The basal-plane product of resistivity and mean free path and volume per atom of crystals of two elements

The table lists the basal-plane product of resistivity and mean free path and volume per atom of 16 crystals of two elements. The values were calculated with PBEsol in the unnamed plane-wave code. Unlike the other values, the mean atomic mass follows directly from the formula.

| crystal | structure | basal-plane product of resistivity and mean free path (×10⁻¹⁶ Ω m²) | mean atomic mass (u) | volume per atom (Å³) |
|---|---|---|---|---|
| Zn3Ni | P4/mmm | 8.377 | 63.7 | 12.7 |
| Sc2C | R-3m | 13.159 | 34.0 | 17.3 |
| Cu2Ir | I4/mmm | 5.319 | 106.4 | 12.4 |
| ZrAu2 | I4/mmm | 26.995 | 161.7 | 18.3 |
| InCu5 | R32 | 9.229 | 72.1 | 12.9 |
| NiAg3 | P-6m2 | 7.785 | 95.6 | 15.1 |
| Pd3Sn | I4/mmm | 13.571 | 109.5 | 15.7 |
| CsO2 | I4/mmm | 22.964 | 55.0 | 22.2 |
| NbMo5 | P4/mmm | 6.916 | 95.4 | 15.7 |
| WMo | P4/nmm | 7.494 | 139.9 | 15.5 |
| PdS | NiAs type | 22.152 | 69.2 | 15.7 |
| TiAg | I4_1/amd | 13.357 | 77.9 | 16.6 |
| Lu3N2 | R-3m | 14.170 | 110.6 | 16.1 |
| PtIr | R-3m | 4.372 | 193.7 | 14.5 |
| SrGe4 | I4/mmm | 8.666 | 75.6 | 22.2 |
| GaAu | P4/nmm | 11.712 | 133.3 | 17.0 |

The table shows a tendency. The larger the basal-plane product of resistivity and mean free path, the larger the volume per atom, in most cases. Compare PdS and SrGe4. The basal-plane product of resistivity and mean free path is 22.152 ×10⁻¹⁶ Ω m² for PdS and 8.666 ×10⁻¹⁶ Ω m² for SrGe4. The volume per atom is 15.7 Å³ for PdS and 22.2 Å³ for SrGe4. So PdS has the larger basal-plane product of resistivity and mean free path but the smaller volume per atom. InCu5 is another exception. Its basal-plane product of resistivity and mean free path of 9.229 ×10⁻¹⁶ Ω m² is larger than that of NbMo5 (6.916 ×10⁻¹⁶ Ω m²), yet its volume per atom of 12.9 Å³ is smaller than the 15.7 Å³ of NbMo5.